For 14 films with (111) faces, the surface energy, density of states near the Fermi level and work function were calculated with PBE in GPAW. The values are given below.

```
crystal     crystal structure    film  surface energy (J/m²)  DOS within 0.2 eV of the Fermi level (states/eV per atom)  work function (eV)
Cu3Pt(111)         Cu3Au type   8.6 Å                  1.375                                                      0.365               4.950
LuGa3(111)         Cu3Au type  12.2 Å                  0.894                                                      0.400               4.067
Al(111)                   fcc  14.0 Å                  0.812                                                      0.468               4.011
CoSi2(111)           fluorite   6.2 Å                  1.375                                                      0.573               5.135
W(111)                    bcc   7.4 Å                  3.723                                                      0.954               4.278
VAg3(111)          Cu3Au type   9.5 Å                  0.952                                                      0.992               4.339
HfIr3(111)         Cu3Au type   6.9 Å                  2.462                                                      1.155               4.880
Nb(111)                   bcc   8.6 Å                  2.386                                                      1.284               3.748
Fe3Ni(111)         Cu3Au type   6.2 Å                  2.129                                                      1.308               4.823
Zr(111)                   fcc  12.9 Å                  1.499                                                      1.494               4.218
Ni3Pt(111)         Cu3Au type   8.4 Å                  1.766                                                      1.659               5.180
CeSn3(111)         Cu3Au type   8.2 Å                  0.605                                                      2.054               3.865
Ti2Ni(111)       antifluorite   6.8 Å                  1.454                                                      2.062               2.973
Pd(111)                   fcc   4.6 Å                  1.319                                                      2.407               5.220
```

- The largest work function in the table is found for Pd(111) (5.220 eV), the smallest for Ti2Ni(111) (2.973 eV).
- In this set, the work function and the surface energy appear unrelated.
- Similar work function, different surface energy: W(111) has 4.278 eV and 3.723 J/m², Zr(111) has 4.218 eV and 1.499 J/m².